# A survey of effective hole mass, band gap and formation energy in crystals that contain sulfur

The table below lists the effective hole mass, band gap and formation energy of 16 crystals that contain sulfur, all calculated with PBE+D3 in SIESTA 5.4.2. Newcomers should be aware that PBE+D3 usually gives band gaps that are smaller than measured values.

<table>
<tr><th>crystal</th><th>hole mass (mₑ)</th><th>band gap (eV)</th><th>formation energy (eV/atom)</th></tr>
<tr><td>Ga8Te3Se3S2 (Pm)</td><td>0.226</td><td>0.50</td><td>-0.5305</td></tr>
<tr><td>Cd5HgSe4S2 (P3m1)</td><td>0.191</td><td>0.40</td><td>-0.5973</td></tr>
<tr><td>Ga3In5Se5S3 (Pm)</td><td>0.170</td><td>0.46</td><td>-0.6033</td></tr>
<tr><td>Cd3HgSeS3 (Pm)</td><td>0.214</td><td>0.58</td><td>-0.6187</td></tr>
<tr><td>Al8Te3Se3S2 (Pm)</td><td>0.331</td><td>1.03</td><td>-0.6208</td></tr>
<tr><td>Cd6TeSeS4 (R3)</td><td>0.296</td><td>0.89</td><td>-0.6376</td></tr>
<tr><td>Ga7InSe4S4 (Cm)</td><td>0.288</td><td>0.94</td><td>-0.6712</td></tr>
<tr><td>Zn6TeSeS4 (R3)</td><td>0.372</td><td>1.57</td><td>-0.7085</td></tr>
<tr><td>MgCd5Se4S2 (P3m1)</td><td>0.348</td><td>1.02</td><td>-0.7670</td></tr>
<tr><td>Mg2CdHg2S5 (I-4m2)</td><td>0.384</td><td>1.12</td><td>-0.9061</td></tr>
<tr><td>Na3AsS4 (P-42_1c)</td><td>0.967</td><td>1.22</td><td>-0.9292</td></tr>
<tr><td>MgZnCd2S4 (P222_1)</td><td>0.438</td><td>1.96</td><td>-0.9713</td></tr>
<tr><td>Na6AsPS8 (P-4)</td><td>0.991</td><td>1.43</td><td>-1.0071</td></tr>
<tr><td>Mg2HgS3 (P6_3mc)</td><td>0.504</td><td>1.40</td><td>-1.2323</td></tr>
<tr><td>Cs3RbGa4S8 (C2)</td><td>2.071</td><td>3.09</td><td>-1.2684</td></tr>
<tr><td>Mg6TeSeS4 (R3)</td><td>0.751</td><td>2.70</td><td>-1.3604</td></tr>
</table>

As a rule, crystals with a higher formation energy tend to have a smaller effective hole mass, though the tendency is not strict. One exception is Ga8Te3Se3S2: its formation energy of -0.5305 eV/atom is higher than that of Ga3In5Se5S3 (-0.6033 eV/atom), but its effective hole mass, 0.226 mₑ, is larger than the 0.170 mₑ of Ga3In5Se5S3. In this set, no crystal exceeds Cs3RbGa4S8 in effective hole mass (2.071 mₑ), and none falls below Ga3In5Se5S3 (0.170 mₑ). A useful split is between the 10 crystals that contain selenium and the others. The mean effective hole mass is 0.319 mₑ for the former and 0.893 mₑ for the latter.